The table lists the band gap, formation energy and maximum zone-centre phonon frequency without LO shift of 7 crystals that contain bromine, calculated with PBEsol in the unnamed plane-wave code. The column for mean atomic mass is derived from the formula alone.

```
crystal   structure  mean atomic mass (u)  band gap (eV)  formation energy (eV/atom)  max. phonon at Γ, no LO shift (cm⁻¹)
Ag5BrCl4     I4/mmm                 76.11           0.42                       -0.41                                192.83
Ni2BiBr       P-4m2                101.57           0.00                        0.22                                242.08
Ni2SbBr       P-4m2                 79.76           0.00                        0.07                                275.99
Ni2AsBr       P-4m2                 68.05           0.00                        0.00                                325.76
Ni2PBr        P-4m2                 57.07           0.00                       -0.11                                469.08
InP2BrO4     P4/mmm                 40.08           0.00                       -1.03                                589.00
LiCuHBr        P3m1                 37.85           0.90                       -0.37                                935.01
```

Where the maximum zone-centre phonon frequency without LO shift is higher, the mean atomic mass is usually lower. Compare Ni2BiBr and Ag5BrCl4: the maximum zone-centre phonon frequency without LO shift is 242.08 cm⁻¹ for Ni2BiBr and 192.83 cm⁻¹ for Ag5BrCl4, yet the mean atomic mass of Ni2BiBr, 101.57 u, is higher than that of Ag5BrCl4, 76.11 u. The maximum zone-centre phonon frequency without LO shift ranges from 192.83 cm⁻¹ for Ag5BrCl4 to 935.01 cm⁻¹ for LiCuHBr. Replacing one element by the next in its group lowers the maximum zone-centre phonon frequency without LO shift at each step: Ni2PBr 469.08 cm⁻¹, Ni2AsBr 325.76 cm⁻¹, Ni2SbBr 275.99 cm⁻¹, Ni2BiBr 242.08 cm⁻¹. For the 4 crystals that contain nickel, the mean maximum zone-centre phonon frequency without LO shift comes to 328.23 cm⁻¹. The remaining crystals average 572.28 cm⁻¹.